We calculated the refractive index and minimum direct gap of 12 crystals of two elements with PBE, using Quantum ESPRESSO 7.5. The table collects the results.

```
crystal            long-wavelength refractive index  minimum direct gap (eV)
SiO2 (P6_322)                                   1.5                     5.50
InF3 (R-3c)                                     1.5                     4.05
LuF3 (P-3m1)                                    1.5                     7.74
MgCl2 (rutile)                                  1.7                     4.49
SnO2 (P3_121)                                   1.9                     1.90
CaS (P6_3/mmc)                                  2.0                     3.10
PbCl2 (rutile)                                  2.0                     3.23
ZrO2 (P4_2/mnm)                                 2.3                     3.58
B6P (R-3m)                                      2.7                     2.51
ScP (zinc blende)                               2.9                     1.62
GaN (NiAs type)                                 3.1                     1.38
WN2 (P6_3/mmc)                                  3.7                     1.70
```

The minimum direct gap ranges from 1.38 eV for GaN up to 7.74 eV for LuF3. Crystals with a larger minimum direct gap mostly have a lower refractive index. Compare ZrO2 and SnO2. The minimum direct gap of ZrO2 is larger, 3.58 eV against 1.90 eV, but its refractive index is higher: 2.3 against 1.9.